For 9 crystals that contain zirconium, the table gives the volume per atom and formation energy that VASP yields at the r2SCAN+D3(BJ) level. We derive the mean atomic mass from the formula, not from the calculations.

```
crystal       structure  mean atomic mass (u)  volume per atom (Å³)  formation energy (eV/atom)
ZrTiSe3S3            Pm                 59.02                 21.12                       -1.22
ZrWSe2S2             Pm                 82.85                 21.35                       -1.05
ZrTi3Se8          P-3m1                 72.22                 22.72                       -1.36
ZrHfSe4            P2/m                 97.60                 25.30                       -1.57
Zr2TeSe3           P3m1                 91.16                 26.98                       -1.29
ZrHf2Te3Se2S         Cm                113.45                 27.86                       -1.33
Zr3TaTe8           P2/m                122.95                 29.62                       -0.88
ZrHfSnTe6          P3m1                128.22                 31.55                       -0.72
ZrSnTe4           P-3m1                120.06                 31.86                       -0.60
```

A larger volume per atom tends to go with a higher mean atomic mass in this set. An exception is ZrTi3Se8, whose volume per atom of 22.72 Å³ is larger than that of ZrWSe2S2 (21.35 Å³), while its mean atomic mass, 72.22 u, is lower than that of ZrWSe2S2, 82.85 u. ZrSnTe4 shows the largest volume per atom in the table (31.86 Å³), while ZrTiSe3S3 shows the smallest (21.12 Å³). The mean volume per atom reaches 29.57 Å³ among the 5 crystals that contain tellurium and 22.62 Å³ among the rest.